**Calculated maximum gap near the Fermi level, change in volume per atom and substitution energy of point defects in crystals that contain sulfur**

Below are 7 point defects in crystals that contain sulfur with their maximum gap near the Fermi level, change in volume per atom and substitution energy. All values were calculated with LDA in SIESTA 5.4.2.

```
crystal,crystal structure,defect,max. gap near the Fermi level (eV),change in volume (%),substitution energy (eV)
WMoSe2S2,P-6m2,"Nb-doped, cell of 24 atoms",0.57,0.555,-0.8
CdHgS2,R3m,"Ga-doped, cell of 28 atoms",0.21,-0.257,0.3
Cd2SeS,P3m1,"In-doped, −2.4% biaxial strain in the (0001) plane, cell of 36 atoms",0.70,0.892,0.6
CdS,wurtzite,"Br-doped, +0.75% biaxial strain in the (0001) plane, cell of 36 atoms",1.05,1.036,0.6
ZnS,zinc blende,"Se-doped, cell of 32 atoms",2.29,1.003,0.7
W2TeSe2S,P3m1,"As-doped, cell of 24 atoms",0.43,-0.671,1.2
Mg3SeS2,P3m1,"Te-doped, cell of 24 atoms",2.44,3.235,1.6
```

If you compare two crystals, the one with the larger maximum gap near the Fermi level usually has the larger change in volume per atom as well. Se-doped ZnS goes against this: its maximum gap near the Fermi level is larger than that of Br-doped CdS (2.29 eV against 1.05 eV), yet its change in volume per atom is smaller (1.003 % against 1.036 %). The change in volume per atom ranges from -0.671 % for As-doped W2TeSe2S up to 3.235 % for Te-doped Mg3SeS2.

All defects here are neutral, with energies given for exchange of atoms with the pure elements.